This table holds calculated band gap and volume per atom for 6 crystals that contain zinc. The method is PBE, and the program is SIESTA.

```
crystal          band gap (eV)  volume per atom (Å³)
Zn3HgSe2S2 (Cm)           0.82                  24.1
Zn3Cd2SeS4 (Cm)           1.39                  23.4
Zn2SnPb (Pm)              0.00                  23.0
MnZn4 (Im-3m)             0.00                  17.5
ZnS (rock salt)           0.00                  16.5
MgZnO2 (P4/mmm)           1.52                  10.0
```

The volume per atom ranges from 10.0 Å³ for MgZnO2 up to 24.1 Å³ for Zn3HgSe2S2. Sorting by band gap does not bring the volume per atom into any clear order. PBE usually gives volumes slightly larger than measured, and so densities slightly too low.